## Calculated density, minimum direct gap and volume per atom of crystals that contain scandium

The table lists the density, minimum direct gap and volume per atom of 7 crystals that contain scandium, as calculated with LDA in CP2K. The mean atomic mass is not a calculated result but follows from the formula. Volumes calculated with LDA are usually slightly smaller than measured, which makes the densities slightly too high.

```
crystal            density (g/cm³)  minimum direct gap (eV)  volume per atom (Å³)  mean atomic mass (u)
ScAlO3 (R3c)                   4.2                     4.85                 9.435                  24.0
ScAlCu2O4 (C2/m)               5.0                     2.08                10.958                  32.9
Sc2InN3 (P3m1)                 4.8                     1.82                14.288                  41.1
ScAlBi2O6 (P-6m2)              7.2                     1.41                13.422                  58.6
ScAlN2 (Pca2_1)                3.7                     1.35                11.337                  25.0
ScIn2BN4 (Cm)                  5.8                     0.75                12.233                  42.7
ScBi2SbSe6 (R3m)               6.8                     0.35                25.785                 105.9
```

Crystals with a larger minimum direct gap tend to have a lower mean atomic mass. This does not hold for every pair. Sc2InN3 has a larger minimum direct gap than ScAlN2 (1.82 eV against 1.35 eV), but a higher mean atomic mass (41.1 u against 25.0 u).

The mean minimum direct gap is 2.78 eV for the 3 crystals that contain oxygen and 1.07 eV for all others. Among the listed crystals, the minimum direct gap is largest for ScAlO3, at 4.85 eV, and smallest for ScBi2SbSe6, at 0.35 eV.